We consider 6 crystals of space group P4/mmm. Their maximum atomic spin moment and volume per atom were calculated with Quantum ESPRESSO 7.5 at the PBEsol level and are listed below.

| crystal | max. spin moment of an atom (μB) | volume per atom (Å³) |
|---|---|---|
| Mn2Ni5Pt | 3.17 | 11.46 |
| Fe2Ni5Pt | 2.97 | 11.29 |
| Sr2CrCuO4 | 2.56 | 13.13 |
| CrFe3 | 2.48 | 10.93 |
| AlCoNi6 | 1.90 | 10.66 |
| AlNi6Pd | 0.50 | 11.21 |

On the whole, the crystals with the larger volume per atom are also those with the larger maximum atomic spin moment. Sr2CrCuO4 and Mn2Ni5Pt form an exception: with volume per atom values of 13.13 Å³ and 11.46 Å³, the maximum atomic spin moment of Sr2CrCuO4 (2.56 μB) is smaller than that of Mn2Ni5Pt (3.17 μB). The volume per atom of Fe2Ni5Pt, 11.29 Å³, lies close to that of AlNi6Pd, 11.21 Å³. The maximum atomic spin moment, however, is 2.97 μB for Fe2Ni5Pt and 0.50 μB for AlNi6Pd. Of the crystals listed, Sr2CrCuO4 has the largest volume per atom, 13.13 Å³, and AlCoNi6 the smallest, 10.66 Å³.